The following table collects maximum shift of a host atom and defect formation energy for 10 point defects in crystals that contain lead. These are calculated values, obtained with PET-OMat-S+D3(BJ) using UPET 0.3.1.

```
crystal	crystal structure	defect	max. shift of a host atom (Å)	defect formation energy (eV)
SnPb2I4Br2	P3m1	I-on-Br antisite (next to 3 Sn), cell of 36 atoms	0.1	0.34
SnPb2I6	P-3m1	Cu interstitial, cell of 37 atoms	0.1	1.38
Li2MgPb	P6_3/mmc	Li-on-Pb antisite, cell of 24 atoms	0.1	1.67
Au2Pb	cubic Laves	Au vacancy, cell of 23 atoms	0.2	0.62
Pb2I3Cl	P3m1	H interstitial, cell of 37 atoms	0.2	1.45
CdPbI4	R-3m	I vacancy (next to 3 Cd), cell of 23 atoms	0.3	2.67
Si3PbC4	Pmm2	Cu interstitial, cell of 33 atoms	0.4	3.89
NbAlPb2O6	Pmm2	Nb-on-Pb antisite, cell of 30 atoms	0.5	1.01
Si4PbC5	I-4	Si interstitial, cell of 31 atoms	1.0	7.20
PbF4	I4/mmm	Pb vacancy, cell of 24 atoms	1.7	11.94
```

There is a tendency in the table for the defect formation energy to be higher where the maximum shift of a host atom is larger. The Nb-on-Pb antisite in NbAlPb2O6 and the Li-on-Pb antisite in Li2MgPb are one example that goes against this tendency. The Nb-on-Pb antisite in NbAlPb2O6 has the larger maximum shift of a host atom (0.5 Å against 0.1 Å), but its defect formation energy is lower: 1.01 eV against 1.67 eV. The mean maximum shift of a host atom is 0.2 Å for the 4 crystals that contain iodine, and 0.7 Å for those that do not.